Computed values for films with (010) faces that contain oxygen: mean nearest-neighbour distance and surface energy

The table below gives the mean nearest-neighbour distance and surface energy of 12 films with (010) faces that contain oxygen, calculated with rigid-ion Morse in LAMMPS 22 Jul 2025.

| crystal | crystal structure | film | mean nearest-neighbour distance (Å) | surface energy (J/m²) |
|---|---|---|---|---|
| BaSr4O5(010) | Immm | 10.4 Å | 2.5820 | 0.6 |
| Li2TiO3(010) | Immm | 5.9 Å | 1.9382 | 1.3 |
| MgZn2O3(010) | Imm2 | 9.8 Å | 1.9331 | 1.3 |
| TiO2(010) | Pbcn | 8.1 Å | 1.8402 | 1.4 |
| Ca3MnO4(010) | C2/m | 8.3 Å | 2.2677 | 1.5 |
| TiGeO4(010) | Cmmm | 6.4 Å | 1.8336 | 1.6 |
| CaAl2O4(010) | P2_1/m | 5.7 Å | 1.9169 | 1.6 |
| GeO2(010) | Pbcn | 13.5 Å | 1.8089 | 1.7 |
| TiSnO4(010) | Cmmm | 10.1 Å | 1.9523 | 1.9 |
| SnO2(010) | Pbcn | 11.7 Å | 1.9878 | 1.9 |
| Mg3ZnO4(010) | C2/m | 7.5 Å | 2.0449 | 2.0 |
| ZrGeO4(010) | Cmmm | 16.9 Å | 1.9196 | 2.2 |

Judged from this table, mean nearest-neighbour distance and surface energy are not related in any obvious manner. The surface energy ranges from 0.6 J/m² for BaSr4O5(010) to 2.2 J/m² for ZrGeO4(010). Compare Li2TiO3(010) and ZrGeO4(010): the mean nearest-neighbour distance differs little (1.9382 Å against 1.9196 Å), while the surface energy differs markedly (1.3 J/m² against 2.2 J/m²).